**Platinum-doped crystals that contain silicon: density of states near the Fermi level and distance to the site's neighbours**

Calculations with PBEsol in the unnamed code gave density of states near the Fermi level and distance to the site's neighbours for 9 platinum-doped crystals that contain silicon. The results are listed below.

```
crystal,crystal structure,defect,DOS within 0.4 eV of the Fermi level (states/eV per atom),mean distance to neighbours (Å)
Rh3Si2,P-3m1,"Pt-doped, cell of 30 atoms",0.222,2.674
Ni2Si3,P6_3/mmc,"Pt-doped, cell of 30 atoms",0.276,2.472
Pd2Si,P-62m,"Pt-doped, cell of 27 atoms",0.223,2.411
CoNiSi4,P4/mmm,"Pt-doped, cell of 24 atoms",0.198,2.439
ThPd2Si2,I4/mmm,"Pt-doped, cell of 25 atoms",0.489,2.470
NbNiSi,half-Heusler,"Pt-doped, cell of 24 atoms",0.691,2.579
Ta2Si,I4/mcm,"Pt-doped, cell of 24 atoms",0.592,2.639
CoNi3Si4,Pm,"Pt-doped, cell of 32 atoms",0.285,2.540
WSi2,I4/mmm,"Pt-doped, cell of 48 atoms",0.146,2.644
```

In this table, the density of states near the Fermi level does not follow the distance to the site's neighbours in any clear way. The density of states near the Fermi level is highest for Pt-doped NbNiSi (0.691 states/eV per atom) and lowest for Pt-doped WSi2 (0.146 states/eV per atom). Compare Pt-doped Ta2Si and Pt-doped WSi2. The distance to the site's neighbours is 2.639 Å and 2.644 Å, nearly equal. The density of states near the Fermi level is 0.592 states/eV per atom and 0.146 states/eV per atom, clearly different.